### Films with (11-20) faces: band gap and ionisation energy

This memo covers 13 films with (11-20) faces. For each, band gap and ionisation energy were calculated with PBE, using CP2K. Before these calculations, the structures were relaxed with PBEsol.

| crystal | crystal structure | film | band gap (eV) | ionisation energy (eV) |
|---|---|---|---|---|
| YAlO3(11-20) | R-3c | 7.9 Å | 4.027 | 6.590 |
| LiTaO3(11-20) | R3c | 5.1 Å | 3.922 | 6.390 |
| LiNbO3(11-20) | R-3 | 5.2 Å | 3.736 | 7.100 |
| Li2TaNbO6(11-20) | R-3 | 5.2 Å | 3.346 | 7.005 |
| TiZnO3(11-20) | R-3 | 10.1 Å | 2.582 | 7.016 |
| AlN(11-20) | P6_3/mmc | 6.6 Å | 2.163 | 5.001 |
| GaAlN2(11-20) | R3m | 9.4 Å | 2.097 | 5.708 |
| AlGaO3(11-20) | R3c | 4.9 Å | 2.049 | 6.798 |
| AlBN2(11-20) | P3m1 | 4.3 Å | 1.842 | 4.919 |
| K4TeSe(11-20) | R-3m | 11.1 Å | 1.803 | 3.723 |
| GaAlP2(11-20) | R3m | 7.7 Å | 1.319 | 5.593 |
| HfSiC2(11-20) | R3m | 6.6 Å | 0.848 | 3.790 |
| ZrSiC2(11-20) | P6_3mc | 6.7 Å | 0.827 | 3.540 |

In most cases, a larger band gap goes with a higher ionisation energy. An exception: YAlO3(11-20) has a larger band gap than TiZnO3(11-20) (4.027 eV, 2.582 eV), but a lower ionisation energy (6.590 eV, 7.016 eV).

The band gap ranges from 0.827 eV for ZrSiC2(11-20) to 4.027 eV for YAlO3(11-20). Mean band gap: 3.277 eV for the 6 crystals that contain oxygen, 1.557 eV for the rest.